Crystals of space group P2/m that contain oxygen and their formation energy and lattice parameter b

This update covers 10 crystals of space group P2/m that contain oxygen, with the formation energy and lattice parameter b of each calculated with PBE in Quantum ESPRESSO. Not every crystal in this list is known to be makeable, and calculations like these cannot tell us. Some exist only on paper.

```
crystal,formation energy (eV/atom),b (Å)
IrRu3O8,-0.973,3.14
ScAlCu2O4,-2.156,3.06
ScGaCu2O4,-1.802,3.14
ZrHfNb2O8,-2.821,3.57
Ta3IrO8,-2.186,3.04
ScInCu2O4,-1.729,3.29
AlInCu2O4,-1.523,3.10
Li4MnCuO4,-1.499,2.83
Ta3NbO8,-2.564,2.90
Ta3VO8,-2.589,3.00
```

Knowing the lattice parameter b of a crystal in this table tells us little about its formation energy. The series ScAlCu2O4 3.06 Å, ScGaCu2O4 3.14 Å, ScInCu2O4 3.29 Å changes one element down a group, and the lattice parameter b goes up every time.